## Crystals of space group I-4m2 compared by band gaps

We calculate the band gaps of 11 crystals of space group I-4m2. We use LDA and run the calculations in PySCF. The table below shows the results. The geometries are those relaxed with r2SCAN, not with the method used for the values. The column of mean atomic mass needs no calculation. The formula determines it.

| crystal | mean atomic mass (u) | band gap (eV) |
|---|---|---|
| Si4SnC5 | 29.1 | 1.134 |
| ZrBN2Cl | 33.1 | 2.449 |
| Zr2SiGeO8 | 34.3 | 4.437 |
| Al5As3P2 | 42.2 | 1.448 |
| Al3As2P | 43.6 | 1.470 |
| Ge4SnC5 | 46.9 | 1.514 |
| AlSb | 74.4 | 0.000 |
| In3AsP2 | 80.2 | 0.000 |
| In3SbP2 | 88.0 | 0.000 |
| GeSb2Te4 | 118.1 | 0.000 |
| GeBi2Te4 | 143.0 | 0.000 |

- Group the crystals. Those that contain antimony (3 of them) average 0.000 eV in band gap. The remaining ones average 1.556 eV.
- As a rule, a higher mean atomic mass comes with a smaller band gap. The rule is a tendency, not a law.
- An exception is Ge4SnC5 against Si4SnC5: Ge4SnC5 has the higher mean atomic mass of the two (46.9 u against 29.1 u), yet its band gap of 1.514 eV is larger than that of Si4SnC5 (1.134 eV).